## Band gaps for a set of crystals of three elements

In the table below, 11 crystals of three elements are listed together with their band gaps, which were calculated with G0W0@PBE using VASP. Prior to these calculations, all structures were relaxed with rev-vdW-DF2. The mean atomic mass is determined by the formula alone and does not come from the calculations.

| crystal | structure | band gap (eV) | mean atomic mass (u) |
|---|---|---|---|
| Mg3H4O5 | P-3m1 | 6.6 | 13.08 |
| AlB2N3 | Cm | 4.6 | 15.10 |
| AlBN2 | Pm | 3.0 | 16.45 |
| W2SeS3 | P3m1 | 1.3 | 90.47 |
| WMo3S8 | Pmm2 | 1.3 | 60.68 |
| WMoSe4 | Cc | 1.3 | 99.28 |
| Sc2Ge2S5 | P-3m1 | 1.3 | 43.94 |
| WTeS | Cm | 1.2 | 114.50 |
| WTeS | R3m | 0.9 | 114.50 |
| Mo4Te5S3 | Pm | 0.9 | 93.17 |
| W2Te3S | P3m1 | 0.8 | 130.42 |

A larger band gap tends to go with a lower mean atomic mass in this table. This does not hold for WTeS (Cm) and Mo4Te5S3. The band gap of WTeS (Cm) is larger (1.2 eV against 0.9 eV), but its mean atomic mass is higher (114.50 u against 93.17 u).